For this exercise we computed the effective hole mass and band gap of 10 crystals that contain sulfur with PW91, using SIESTA, and collected the results in the following table.

\begin{tabular}{lrr}
\hline
crystal & hole mass (mₑ) & band gap (eV) \\
\hline
SrSnS2 (Pmm2) & 0.1 & 0.4 \\
Mg3Cd2TeS4 (R3m) & 0.3 & 0.4 \\
ZnCdHg2S4 (Pm) & 0.2 & 0.4 \\
CdS (P6\_3mc) & 0.3 & 1.2 \\
Be2HgSeS2 (Imm2) & 0.7 & 1.2 \\
Mg2HgSeS2 (Imm2) & 0.9 & 1.3 \\
Be4CdS5 (R3m) & 0.7 & 1.9 \\
Mg4CdS5 (R3m) & 0.6 & 2.3 \\
Mg3CdS4 (Amm2) & 0.8 & 2.5 \\
NaLiS (half-Heusler) & 0.9 & 3.1 \\
\hline
\end{tabular}

On the whole, the effective hole mass rises along with the band gap: where the band gap is larger, the effective hole mass is usually larger too. Not every pair follows the trend. Compare Mg4CdS5 and Mg2HgSeS2: the band gap is 2.3 eV for Mg4CdS5 and 1.3 eV for Mg2HgSeS2, while the effective hole mass is 0.6 mₑ and 0.9 mₑ, so here the effective hole mass is smaller for the crystal whose band gap is larger.